## Data on crystals that contain oxygen: maximum atomic spin moment and band gap

The table below gives the maximum atomic spin moment and band gap of 10 crystals that contain oxygen, calculated with r2SCAN+D3(BJ) in the unnamed plane-wave code. Each structure had first been relaxed with r2SCAN. Mean atomic masses are taken from the formulae and do not come from the calculations. Calculations of this kind do not show whether all of these crystals can be made, and some of them exist only on paper.

| crystal | max. spin moment of an atom (μB) | band gap (eV) | mean atomic mass (u) |
|---|---|---|---|
| Ba2SrV3O9 (P-3m1) | 0.93 | 0.00 | 43.94 |
| HfTi2VO8 (Pmm2) | 0.86 | 0.00 | 37.76 |
| Ba2GaOsO6 (Fm-3m) | 1.35 | 0.79 | 63.06 |
| Sr3Ru2O7 (I4/mmm) | 1.25 | 0.00 | 48.08 |
| Nb2Cu3O8 (P-1) | 0.68 | 0.71 | 38.80 |
| HfTiMo2O8 (P2/m) | 1.05 | 0.00 | 45.52 |
| Ca2GaOsO6 (Fm-3m) | 1.34 | 0.69 | 43.61 |
| TiNbV2O8 (Cmmm) | 1.14 | 0.00 | 30.89 |
| Sr2GaOsO6 (Fm-3m) | 1.35 | 0.74 | 53.12 |
| Zn2CuAs2O8 (P-1) | 0.69 | 1.60 | 36.32 |

A nearly identical mean atomic mass need not mean a similar maximum atomic spin moment, as Ba2SrV3O9 (43.94 u, 0.93 μB) and Ca2GaOsO6 (43.61 u, 1.34 μB) show. The mean atomic masses and maximum atomic spin moments broadly rise together: crystals with a higher mean atomic mass mostly show a larger maximum atomic spin moment.

Nb2Cu3O8 is an exception: its mean atomic mass is higher than that of TiNbV2O8 (38.80 u against 30.89 u), yet its maximum atomic spin moment is smaller (0.68 μB against 1.14 μB). The comparison of HfTiMo2O8 with Ca2GaOsO6 gives a further exception. The mean atomic mass is 45.52 u for HfTiMo2O8 and 43.61 u for Ca2GaOsO6, so HfTiMo2O8 has the higher mean atomic mass, yet its maximum atomic spin moment of 1.05 μB is smaller than the value of 1.34 μB for Ca2GaOsO6. Taking the 3 crystals that contain gallium separately gives a mean maximum atomic spin moment of 1.35 μB, while the remaining crystals average 0.94 μB.